# Crystals that contain zinc: densities of states near the Fermi level

To get a feel for how such data can be read, we start from a table of 7 crystals that contain zinc. Their densities of states near the Fermi level were calculated with LDA in FLEUR. The structures used here were not relaxed with the same method but had been relaxed beforehand with PBE. We should keep in mind that the mean atomic mass is fixed by the formula and is therefore not a calculated result.

```
crystal	structure	mean atomic mass (u)	DOS within 0.2 eV of the Fermi level (states/eV per atom)
Na4Zn2CS2	P4/mmm	33.2	0.297
ZnAl2GeC	P3m1	40.8	0.425
ZnCu	CsCl type	64.5	0.253
Zn6AlBi	R-3m	78.5	0.363
Zn2PbP2	P-4m2	80.0	0.467
ZnAu	CsCl type	131.2	0.239
ZnIn3Pt2	R3m	133.3	0.434
```

If we sort the table by density of states near the Fermi level, Zn2PbP2 comes out on top with 0.467 states/eV per atom, and ZnAu sits at the bottom with 0.239 states/eV per atom. If we compare the mean atomic mass with the density of states near the Fermi level, no clear pattern appears in these data. A similar mean atomic mass does not guarantee a similar density of states near the Fermi level, as ZnAu and ZnIn3Pt2 show. With 131.2 u and 133.3 u, their mean atomic mass hardly differs, but the density of states near the Fermi level is 0.239 states/eV per atom and 0.434 states/eV per atom respectively.